Net spin moment per atom and volume per atom for a set of crystals that contain titanium

The values of net spin moment per atom and volume per atom in this table are calculated, not measured. They come from r2SCAN runs in the unnamed code for 6 crystals that contain titanium.

```json
[
  {"crystal": "TiNi4GeO8", "structure": "F-43m", "net moment per atom (μB)": 0.6, "volume per atom (Å³)": 10.1},
  {"crystal": "Ti4Al3CoCu8", "structure": "P4/mmm", "net moment per atom (μB)": 0.3, "volume per atom (Å³)": 13.4},
  {"crystal": "TiPbN2", "structure": "P-6m2", "net moment per atom (μB)": 0.3, "volume per atom (Å³)": 15.1},
  {"crystal": "Sr2TiRuO6", "structure": "I4/m", "net moment per atom (μB)": 0.2, "volume per atom (Å³)": 12.0},
  {"crystal": "Ca3TiAs2C", "structure": "P-6m2", "net moment per atom (μB)": 0.0, "volume per atom (Å³)": 23.3},
  {"crystal": "TiCrMo2N4", "structure": "P2/m", "net moment per atom (μB)": 0.0, "volume per atom (Å³)": 9.6}
]
```

The volume per atom is largest for Ca3TiAs2C, with 23.3 Å³. It is smallest for TiCrMo2N4, with 9.6 Å³. In this set, the net spin moment per atom does not follow the volume per atom in any clear way.